## Crystals that contain scandium and their calculated maximum zone-centre phonon frequency without LO shift and shear modulus

The table below gives the maximum zone-centre phonon frequency without LO shift and shear modulus of 11 crystals that contain scandium, as calculated with PET-MAD-S 1.6+D3(BJ) in UPET 0.3.1.

| crystal | structure | max. phonon at Γ, no LO shift (cm⁻¹) | shear modulus (GPa) |
|---|---|---|---|
| YSc2Al2N5 | R-3m | 745.37 | 146.94 |
| Sc2Al2InN5 | R-3m | 736.63 | 158.03 |
| YSc2Al2N5 | C2/m | 697.18 | 140.05 |
| Sc4GaN5 | R3m | 696.70 | 50.07 |
| Y3Sc2GaN6 | Cm | 694.57 | 109.91 |
| Sc2GaIn3N6 | Cm | 646.15 | 111.08 |
| Y2Sc2GaInN6 | C2 | 634.25 | 58.41 |
| YScN2 | P4/nmm | 623.49 | 138.40 |
| ScInN2 | I4_1/amd | 516.50 | 123.71 |
| Sc2In2Sb3F3 | C2 | 410.39 | 9.80 |
| ScInS2 | R-3m | 312.20 | 29.20 |

In general, a higher maximum zone-centre phonon frequency without LO shift is accompanied by a higher shear modulus, though the relation is not strict. The tendency does not hold for Sc4GaN5 and YScN2. With a maximum zone-centre phonon frequency without LO shift of 696.70 cm⁻¹, Sc4GaN5 lies above YScN2 at 623.49 cm⁻¹, yet the shear modulus of Sc4GaN5 is lower, with 50.07 GPa against 138.40 GPa. The values of maximum zone-centre phonon frequency without LO shift lie between 312.20 cm⁻¹, found for ScInS2, and 745.37 cm⁻¹, found for YSc2Al2N5 (R-3m). The shear modulus of Sc4GaN5 is 50.07 GPa, that of Y3Sc2GaN6 is 109.91 GPa, even though the two crystals hardly differ in maximum zone-centre phonon frequency without LO shift (696.70 cm⁻¹ and 694.57 cm⁻¹). Averaged over the 3 crystals that contain aluminium, the maximum zone-centre phonon frequency without LO shift amounts to 726.39 cm⁻¹. For the others, the average is 566.78 cm⁻¹.